# Crystals that contain oxygen: density, mean nearest-neighbour distance and formation energy

The table holds calculated density, mean nearest-neighbour distance and formation energy for 12 crystals that contain oxygen. All runs used r2SCAN+rVV10 in the unnamed code.

| crystal | structure | density (g/cm³) | mean nearest-neighbour distance (Å) | formation energy (eV/atom) |
|---|---|---|---|---|
| Pt4SeS3O4 | P3m1 | 9.789 | 2.218 | −0.468 |
| Cu2PbO2 | I4_1/amd | 8.263 | 1.958 | −0.718 |
| ZrTi2Pb3O9 | Cmmm | 8.199 | 2.087 | −2.627 |
| Ba2TaBiO6 | R-3 | 8.088 | 2.171 | −2.837 |
| Ba2TaFeO6 | Fm-3m | 7.620 | 2.174 | −2.993 |
| NbSb5O6 | I4/mmm | 6.771 | 2.190 | −0.832 |
| SrZr2PbO6 | Pmm2 | 6.631 | 2.150 | −3.186 |
| NbSn2BiO6 | Pmm2 | 6.548 | 2.050 | −1.744 |
| TaAlO4 | Cmc2_1 | 6.405 | 1.832 | −2.985 |
| KTi2BiO6 | I-42m | 6.265 | 2.074 | −2.675 |
| CO2 | fluorite | 3.320 | 1.926 | 2.414 |
| CO2 | Pa-3 | 1.814 | 1.160 | −1.408 |

CO2 (fluorite) has the highest formation energy here (2.414 eV/atom), while SrZr2PbO6 has the lowest (−3.186 eV/atom). I find no clear link between the mean nearest-neighbour distance and the formation energy for these crystals. With mean nearest-neighbour distances of 1.958 Å and 1.926 Å, Cu2PbO2 and CO2 (fluorite) are almost alike. Their formation energies, −0.718 eV/atom and 2.414 eV/atom, are not.